### Density, volume per atom and maximum zone-centre phonon frequency without LO shift of crystals that contain tungsten

For 17 crystals that contain tungsten, the density, volume per atom and maximum zone-centre phonon frequency without LO shift were calculated with MACE-MPA-0 in MACE 0.3.16 and collected in the table below. Mean atomic masses were taken from the formulas, not from the calculations.

```
crystal   structure  density (g/cm³)  mean atomic mass (u)  volume per atom (Å³)  max. phonon at Γ, no LO shift (cm⁻¹)
ZrWO5          I4mm             4.19                    51                 20.09                                 907.1
VWO5           I4mm             4.28                    45                 17.46                                 914.2
WSnO5          Pmm2             6.23                    55                 14.57                                 821.1
Nb3WC2N2         Pm             9.73                    64                 10.98                                 546.3
HfAlWC          R3m            11.10                   100                 15.02                                 499.1
Nb2WMo2      I4/mmm            11.16                   112                 16.71                                 263.6
HfVWC3        P-3m1            11.78                    75                 10.56                                 641.3
WP          WC type            12.40                   107                 14.38                                 313.9
Hf2TiWN4       P2/m            12.43                    81                 10.76                                 530.0
TaW2B6       P6/mmm            12.65                    68                  8.95                                 805.3
HfNbW2C4       Pmm2            12.77                    86                 11.17                                 615.0
MnW2Si      Heusler            13.65                   113                 13.71                                 276.8
HfTa2WC4        R3m            14.29                    97                 11.22                                 674.6
AgW       CsCl type            14.48                   146                 16.73                                 150.3
WPb2         P6_222            14.92                   199                 22.19                                 126.2
NiW          P4/mmm            15.02                   121                 13.41                                 202.0
CoNiW2         Pmmm            15.22                   121                 13.24                                 216.2
```

The highest maximum zone-centre phonon frequency without LO shift in the table belonged to VWO5 (914.2 cm⁻¹), the lowest to WPb2 (126.2 cm⁻¹). A higher mean atomic mass tended to go with a lower maximum zone-centre phonon frequency without LO shift in this table. An example that did not follow was HfTa2WC4 against Nb3WC2N2. The mean atomic mass was 97 u for HfTa2WC4 and 64 u for Nb3WC2N2, yet the maximum zone-centre phonon frequency without LO shift of HfTa2WC4 (674.6 cm⁻¹) was higher than that of Nb3WC2N2 (546.3 cm⁻¹).